**Calculated density and volume per atom of crystals with the antifluorite structure**

The table lists density and volume per atom for 20 crystals with the antifluorite structure, calculated with PBE in the unnamed plane-wave code. Mean atomic mass: obtained from the formula, not computed.

```
crystal  mean atomic mass (u)  density (g/cm³)  volume per atom (Å³)
K2F                        32             1.72                 31.33
Be2C                       10             2.46                  6.76
Mg2C                       20             2.47                 13.56
Si2C                       23             2.94                 12.85
Rb2Hg                     124             3.45                 59.68
Mg2Sn                      56             3.51                 26.40
Na2Hg                      82             4.06                 33.64
Ga2O                       52             4.87                 17.66
Cu2Cl                      54             5.18                 17.36
Co2F                       46             6.07                 12.49
Mn2Co                      56             6.97                 13.40
Nb2B                       66             7.30                 14.90
Tl2Se                     163             7.50                 36.00
Nb2As                      87             7.56                 19.08
Cd2Mo                     107             7.72                 23.00
Zr2Ta                     121             8.38                 23.99
Mo2Te                     106             8.75                 20.21
Ru2S                       78             9.22                 14.06
Hg2Si                     143            10.03                 23.70
Cu2Re                     104            10.96                 15.82
```

Be2C has the smallest volume per atom in the table, at 6.76 Å³. The largest volume per atom, 59.68 Å³, is found for Rb2Hg. The table shows a tendency for the volume per atom to be larger in crystals whose mean atomic mass is higher. An exception is Cu2Re: its mean atomic mass is higher than that of K2F (104 u against 32 u), but its volume per atom is smaller (15.82 Å³ against 31.33 Å³). The 3 crystals that contain mercury have a mean volume per atom of 39.01 Å³, the remaining ones a mean of 18.76 Å³.

With PBE, calculated volumes are usually slightly too large, and the densities correspondingly slightly too small.